For this table we took 12 crystals that contain scandium and ran LDA calculations in ABINIT 10.8.3 to get their band gaps. Before any of this, the crystal structures had been relaxed with r2SCAN. The mean atomic mass in the table was not a calculated result. It followed directly from the formula.

| crystal | band gap (eV) | mean atomic mass (u) |
|---|---|---|
| Y3ScO6 (P3m1) | 3.58 | 41 |
| ScInBi2O6 (R3) | 2.91 | 67 |
| ScTa2InO8 (Cm) | 2.83 | 54 |
| ScTaO4 (Cmmm) | 2.52 | 48 |
| ScNb2AlO8 (C222) | 1.86 | 32 |
| YSc3In4N8 (P3m1) | 1.05 | 50 |
| Sc2AlInN4 (Cmmm) | 0.84 | 36 |
| Sc3GaN4 (R-3m) | 0.43 | 33 |
| YSc2AlN4 (Cm) | 0.32 | 33 |
| Sc3InN4 (P4/mmm) | 0.26 | 38 |
| YSc2AlN4 (Pmm2) | 0.26 | 33 |
| Sc4AlN5 (I4/m) | 0.20 | 28 |

Of all the crystals, Y3ScO6 had the largest band gap, 3.58 eV, and Sc4AlN5 had the smallest band gap, 0.20 eV. Crystals whose mean atomic mass was higher usually had a band gap that was larger as well, with some exceptions. Sc3InN4 and ScNb2AlO8 were among the cases that broke the trend. With 38 u, Sc3InN4 had a mean atomic mass that was higher than the 32 u of ScNb2AlO8, and still its band gap of 0.26 eV was smaller than the 1.86 eV of ScNb2AlO8.